### Calculated minimum direct gaps of crystals of space group R3 that contain oxygen

LDA calculations in GPAW 26.7.0 give the minimum direct gaps shown below for 13 crystals of space group R3 that contain oxygen. The geometries come from an earlier PBE relaxation. Only the mean atomic mass is not a calculated quantity, as it is set by the formula.

| crystal | mean atomic mass (u) | minimum direct gap (eV) |
|---|---|---|
| GaIn3O6 | 51.02 | 1.145 |
| Na2Ta2S3O3 | 55.21 | 1.225 |
| TaNbAg2O6 | 58.56 | 1.999 |
| GaIn2BiO6 | 60.43 | 2.308 |
| AlBi3O6 | 74.99 | 2.437 |
| KLiTa2O6 | 50.39 | 2.569 |
| Li2ZrMoO6 | 29.70 | 2.645 |
| ScGaBi2O6 | 62.86 | 3.094 |
| AlGa3O6 | 33.21 | 3.112 |
| NaLiTa2O6 | 48.78 | 3.251 |
| Li2TaNbO6 | 38.37 | 3.469 |
| NaH6SO6F | 11.74 | 4.486 |
| Al3GaO6 | 24.67 | 4.542 |

Of all entries, Al3GaO6 has the largest minimum direct gap, at 4.542 eV, and GaIn3O6 the smallest, at 1.145 eV. Where the minimum direct gap is larger, the mean atomic mass is usually lower. One case against the tendency is AlBi3O6 versus GaIn3O6: minimum direct gap 2.437 eV against 1.145 eV, but mean atomic mass 74.99 u against 51.02 u, so the mean atomic mass of AlBi3O6 is higher.